Calculations with MACE-MPA-0 in MACE gave the longitudinal speed of sound, density, Debye temperature and Poisson's ratio of the 8 crystals that contain silicon in this table.

```
crystal             longitudinal speed of sound (km/s)  density (g/cm³)  elastic Debye temperature (K)  Poisson's ratio
HfTaMoSi6 (P2)                                   7.021             7.84                            546             0.25
TiNi3Si3Ge (Pm)                                  5.898             5.92                            405             0.34
Zr2HfTa5Si4 (Cmm2)                               5.290            11.09                            375             0.28
Zn2SiGeSb4 (Pc)                                  3.766             5.17                            205             0.33
Mg2SiH2O5 (Imm2)                                 6.907             2.19                            508             0.33
Ni4Si3Ge (P2_1)                                  6.190             6.52                            469             0.31
MgTa2SiO8 (P2)                                   6.527             7.19                            539             0.29
VSiC2 (P3m1)                                     8.320             3.87                            651             0.31
```

Of these, Zr2HfTa5Si4 has the highest density (11.09 g/cm³) and Mg2SiH2O5 the lowest density (2.19 g/cm³). Where the Poisson's ratio is higher, the density tends to be lower. Compare TiNi3Si3Ge and VSiC2: TiNi3Si3Ge has the higher Poisson's ratio (0.34, 0.31), but the higher density (5.92 g/cm³, 3.87 g/cm³). For the 3 crystals that contain tantalum, the mean density is 8.71 g/cm³. For the rest it is 4.73 g/cm³.